**Calculated longitudinal speed of sound, elastic constant C12, Young's modulus and density of crystals of space group P3m1**

Below are longitudinal speed of sound, elastic constant C12, Young's modulus and density for 7 crystals of space group P3m1, as obtained from calculations with MACE-MPA-0 in MACE. Some of these crystals exist only on paper, and calculations of this kind cannot show whether all of them can be made.

| crystal | longitudinal speed of sound (km/s) | C12 (GPa) | Young's modulus (GPa) | density (g/cm³) |
|---|---|---|---|---|
| Al3AsP2 | 7.250 | 65 | 107.4 | 2.80 |
| Al3SbAs2 | 5.241 | 45 | 76.7 | 3.87 |
| Ga3AlN4 | 7.485 | 108 | 253.3 | 5.30 |
| AlInBiAs | 3.070 | 31 | 29.8 | 5.73 |
| NdYO3 | 5.216 | 133 | 86.0 | 6.31 |
| Ni5Ru2Si2Ge2 | 5.190 | 180 | 109.0 | 8.16 |
| InNiAuSn | 3.520 | 67 | 81.1 | 9.98 |

The data show a tendency for density to decrease as longitudinal speed of sound increases: entries with a higher longitudinal speed of sound mostly have a lower density. Ni5Ru2Si2Ge2 and AlInBiAs do not follow this tendency. Ni5Ru2Si2Ge2 has the higher longitudinal speed of sound (5.190 km/s against 3.070 km/s), but its density is higher (8.16 g/cm³ against 5.73 g/cm³). InNiAuSn has the highest density, at 9.98 g/cm³. Al3AsP2 has the lowest, at 2.80 g/cm³.